# Results for silicon-doped crystals: change in volume per atom and maximum gap near the Fermi level

This section reports calculated values of the change in volume per atom and maximum gap near the Fermi level for 12 silicon-doped crystals. All calculations were carried out in tblite at the GFN1-xTB level.

```
crystal  crystal structure                                                               defect  change in volume (%)  max. gap near the Fermi level (eV)
B3AsP2                Pmm2                                           Si-doped, cell of 24 atoms                 4.886                               1.415
WS2               P6_3/mmc                                           Si-doped, cell of 24 atoms                 1.326                               1.316
Ge3C5                P-43m                                           Si-doped, cell of 64 atoms                −0.322                               2.356
B3PN2                   Cm                                           Si-doped, cell of 36 atoms                 6.245                               0.363
B6AsP5                  Cm                                           Si-doped, cell of 36 atoms                 0.756                               1.797
C                  diamond                                           Si-doped, cell of 54 atoms                 3.542                               5.696
GaB4P5                  Cm                                           Si-doped, cell of 30 atoms                 0.419                               0.905
Ge                P4_32_12                                           Si-doped, cell of 24 atoms                −0.424                               0.577
BP                   I-4m2  Si-doped, +1.5% biaxial strain in the (001) plane, cell of 32 atoms                 2.149                               1.895
BN                   P-6m2                                           Si-doped, cell of 36 atoms                −0.845                               3.678
GaB5As6                 Cm                                           Si-doped, cell of 36 atoms                −0.176                               0.665
GeC7                 P-43m                                           Si-doped, cell of 64 atoms                −0.304                               4.521
```

Among the entries, Si-doped C has the largest maximum gap near the Fermi level, at 5.696 eV, and Si-doped B3PN2 has the smallest maximum gap near the Fermi level, at 0.363 eV. Within this set, the change in volume per atom shows no evident dependence on the maximum gap near the Fermi level. A comparison of group means shows that the 3 crystals that contain carbon average 4.191 eV in maximum gap near the Fermi level, and the others 1.401 eV.